The following table summarises the change in volume per atom, distance to the site's neighbours and substitution energy of 9 point defects in crystals that contain aluminium, each calculated with PET-OMAD-S as implemented in UPET 0.3.1.

```
crystal     crystal structure                      defect  change in volume (%)  mean distance to neighbours (Å)  substitution energy (eV)
AlB4PN4                   R3m  Zn-doped, cell of 40 atoms                   1.9                            1.802                       3.3
TiNb3Al2C2               P3m1   N-doped, cell of 32 atoms                  −0.4                            2.162                      −1.0
Al4Ga3As7                 R3m  Zn-doped, cell of 42 atoms                   0.0                            2.437                       0.6
Al2Ni               CdI2 type  Ge-doped, cell of 27 atoms                   0.2                            2.451                       0.3
AlGa2P3                  P3m1  Sn-doped, cell of 24 atoms                   2.0                            2.501                       0.9
Al4AsP3                   R3m  Sb-doped, cell of 32 atoms                   1.5                            2.566                       1.1
Al3S4                   Fd-3m  Ga-doped, cell of 28 atoms                   1.1                            2.577                       0.6
Al4PN3                   P3m1  Te-doped, cell of 32 atoms                   1.6                            2.614                       2.3
SrAlAg2Sb                I4mm  Ba-doped, cell of 25 atoms                   1.2                            3.563                       0.0
```

The largest change in volume per atom in the table belongs to Sn-doped AlGa2P3, with 2.0 %, and the smallest change in volume per atom to N-doped TiNb3Al2C2, with −0.4 %. In most cases, a higher substitution energy goes together with a larger change in volume per atom. The trend does not hold for Zn-doped Al4Ga3As7 and Ba-doped SrAlAg2Sb. Although Zn-doped Al4Ga3As7 has the higher substitution energy of the two (0.6 eV against 0.0 eV), its change in volume per atom is smaller than that of Ba-doped SrAlAg2Sb (0.0 % against 1.2 %). Here, too, the tendency does not hold for Te-doped Al4PN3 compared with Sn-doped AlGa2P3. With 2.3 eV, Te-doped Al4PN3 has the higher substitution energy of the two (against 0.9 eV for Sn-doped AlGa2P3), but its change in volume per atom, 1.6 %, is smaller than that of Sn-doped AlGa2P3, 2.0 %.